Calculations with PBE+D3 in VASP give the ionisation energy, minimum direct gap and electron affinity of 12 films that contain aluminium, collected in the table. These calculations start from structures relaxed with PBE.

```
crystal               crystal structure                     film  ionisation energy (eV)  minimum direct gap (eV)  electron affinity (eV)
Al5Ga5In5Sb6As9(010)                  –  10 Å, Sb at the surface                   4.350                     0.45                   4.076
Al3As2P(11-20)                     P3m1                    8.0 Å                   5.474                     1.43                   4.246
InAlN2(11-20)                      P3m1                    6.7 Å                   5.422                     1.12                   4.306
Al3InSb2P2(010)                      Cm                   10.6 Å                   5.137                     1.01                   4.287
Al2AsP(11-20)                       R3m                    9.9 Å                   5.472                     1.31                   4.573
Al5Ga5In5As9P6(010)                   –   10 Å, P at the surface                   5.097                     0.96                   4.270
AlGa2As3(11-20)                    P3m1                   10.2 Å                   5.051                     1.12                   4.224
Al2BiAs(11-20)                     P3m1                   12.8 Å                   4.394                     0.70                   3.766
AlGa2P3(010)                       Imm2                   11.7 Å                   5.500                     1.78                   4.300
Al2InAs2P(100)                     Imm2                    8.2 Å                   5.302                     1.57                   4.064
AlGaIn3As3N2(010)                    Cm                    7.8 Å                   5.003                     0.73                   4.285
AlGaInAs3(010)                        –  10 Å, As at the surface                   4.955                     0.94                   4.152
```

Among these crystals, the minimum direct gap of AlGa2P3(010) is largest, at 1.78 eV. That of Al5Ga5In5Sb6As9(010) is smallest, at 0.45 eV. A larger minimum direct gap mostly goes with a higher ionisation energy. The trend does not hold for Al2InAs2P(100) and Al2AsP(11-20). Although the minimum direct gap of Al2InAs2P(100) is larger (1.57 eV versus 1.31 eV), its ionisation energy, 5.302 eV, is lower than that of Al2AsP(11-20), 5.472 eV. For the 6 crystals that contain phosphorus, the minimum direct gap averages 1.34 eV, compared with 0.84 eV for the rest.